Band gap and formation energy of crystals that contain oxygen

Table of band gap and formation energy, calculated with LDA in GPAW, covering 9 crystals that contain oxygen. The mean atomic mass is not a calculated result but follows from the formula.

```
crystal              band gap (eV)  formation energy (eV/atom)  mean atomic mass (u)
In2Si3O9 (P6_3/mcm)           2.33                     -2.5624                  32.7
NbGaO4 (P2/c)                 3.20                     -2.7180                  37.8
BaTi2PbO6 (P4/mmm)            1.83                     -3.0420                  53.6
Mg2Zn4CdCuO8 (Pm)             0.00                     -1.7747                  38.4
Sr2ZrHfO6 (I4/m)              3.90                     -3.7046                  54.1
Zn2SiO4 (I-42m)               2.76                     -2.2814                  31.8
Co3PdPt2O6 (C2/m)             0.00                     -1.1314                  64.1
Ca2FeCoO6 (Fm-3m)             0.00                     -2.1828                  29.1
Sr2ZnWO6 (P2_1/c)             2.92                     -2.8363                  52.0
```

The band gap broadly runs against the formation energy: a higher formation energy usually comes with a smaller band gap. Against the trend, NbGaO4 has a band gap of 3.20 eV, larger than the 1.83 eV of BaTi2PbO6, even though its formation energy of -2.7180 eV/atom is higher than the -3.0420 eV/atom of BaTi2PbO6.

Calculated with LDA, band gaps usually come out smaller than in measurement. Not all of these crystals need be possible to make. The calculations do not settle that, and some exist only on paper.